We calculated the density, volume per atom and formation energy of 11 crystals of space group P3m1 with PBE+D3(BJ), using GPAW, and the results are given below.

| crystal | density (g/cm³) | volume per atom (Å³) | formation energy (eV/atom) |
|---|---|---|---|
| HfTiSe2S2 | 5.86 | 21.2 | −1.375 |
| Mo2TeS3 | 6.15 | 18.7 | −0.790 |
| Mo4Te2SeS5 | 6.39 | 19.0 | −0.752 |
| Nb2Mo2TeSe6S | 6.81 | 20.5 | −0.737 |
| Mo4Te2Se3S3 | 6.82 | 19.7 | −0.669 |
| Al8Te2Se3S3 | 3.38 | 24.7 | −0.614 |
| Ga8Se7S | 4.90 | 24.2 | −0.582 |
| W3SnTe4S4 | 8.36 | 21.7 | −0.359 |
| CdHg2Te3 | 7.13 | 34.8 | −0.194 |
| Bi2SbTe3 | 7.82 | 32.6 | −0.167 |
| Pt4Te2Se3S3 | 9.34 | 20.3 | 0.032 |

For density, the extremes were Pt4Te2Se3S3 at 9.34 g/cm³ and Al8Te2Se3S3 at 3.38 g/cm³. On the whole, the density rose with the formation energy, though not in every case. One exception was Al8Te2Se3S3: its formation energy was higher than that of Mo2TeS3 (−0.614 eV/atom against −0.790 eV/atom), yet its density was lower (3.38 g/cm³ against 6.15 g/cm³).